**Point defects in crystals that contain sodium, change in volume per atom and density of states near the Fermi level**

Here are change in volume per atom and density of states near the Fermi level for 9 point defects in crystals that contain sodium. All values come from PBEsol calculations run in VASP.

| crystal | crystal structure | defect | change in volume (%) | DOS within 0.4 eV of the Fermi level (states/eV per atom) |
|---|---|---|---|---|
| NaPb3 | Cu3Au type | 4.17% In | −0.5 | 0.42 |
| Na5Cd2As3 | I4/mmm | 20% Ba | 11.6 | 0.27 |
| Na2HgSn | F-43m | Ag-doped, cell of 32 atoms | −1.2 | 0.17 |
| NaZnSb | P4/nmm | Cu-doped, cell of 24 atoms | −1.5 | 0.17 |
| NaCu2 | cubic Laves | Li-doped, cell of 24 atoms | 1.8 | 0.28 |
| NaZrAl4 | Pm | Hg-doped, cell of 24 atoms | 1.0 | 0.48 |
| Na2Mn2SbAs | P4mm | 25% Cu | 8.4 | 0.59 |
| NaAlSi | P4/nmm | 6.25% Mg | −0.9 | 0.18 |
| BaNa2BrN | P4/mmm | 6.25% Cd | 0.2 | 0.21 |

Roughly speaking, density of states near the Fermi level follows change in volume per atom: a larger change in volume per atom mostly goes with a higher density of states near the Fermi level. Compare Na5Cd2As3 with 20% Ba with Hg-doped NaZrAl4: change in volume per atom is 11.6 % and 1.0 %, density of states near the Fermi level is 0.27 states/eV per atom and 0.48 states/eV per atom. So Na5Cd2As3 with 20% Ba has the larger change in volume per atom but the lower density of states near the Fermi level. The change in volume per atom runs from −1.5 % for Cu-doped NaZnSb up to 11.6 % for Na5Cd2As3 with 20% Ba.